We calculate the maximum gap near the Fermi level and maximum atomic spin moment of 9 tin-doped crystals that contain oxygen with PBEsol, using VASP 6.6.1, and collect the values in the table below.

| crystal | crystal structure | defect | max. gap near the Fermi level (eV) | max. spin moment of an atom (μB) |
|---|---|---|---|---|
| CrBO3 | R-3c | Sn-doped, cell of 40 atoms | 1.2 | 3.0 |
| CrClO | – | Sn-doped, sheet, cell of 24 atoms | 0.7 | 2.8 |
| LiTaO3 | Cmcm | Sn-doped, cell of 30 atoms | 2.9 | 0.5 |
| BPO4 | I-4 | Sn-doped, cell of 48 atoms | 3.3 | 0.3 |
| YAlGaInO6 | R3 | Sn-doped, cell of 40 atoms | 2.0 | 0.3 |
| K2Al2Sb2O7 | P-3m1 | Sn-doped, cell of 26 atoms | 2.3 | 0.3 |
| NaLiNb2O6 | R3 | Sn-doped, cell of 40 atoms | 3.7 | 0.2 |
| LiNbO3 | R3c | Sn-doped, cell of 40 atoms | 3.4 | 0.1 |
| Ba2LaTaO6 | R-3 | Sn-doped, cell of 40 atoms | 3.6 | 0.1 |

The maximum gap near the Fermi level is largest for Sn-doped NaLiNb2O6, at 3.7 eV, and smallest for Sn-doped CrClO, at 0.7 eV. On the whole, the maximum atomic spin moment falls as the maximum gap near the Fermi level rises, with some exceptions. The tendency does not hold for Sn-doped LiTaO3 and Sn-doped YAlGaInO6. With 2.9 eV against 2.0 eV, Sn-doped LiTaO3 has the larger maximum gap near the Fermi level, yet its maximum atomic spin moment is larger: 0.5 μB against 0.3 μB. The 3 crystals that contain lithium have a mean maximum gap near the Fermi level of 3.3 eV, the others a mean of 2.2 eV.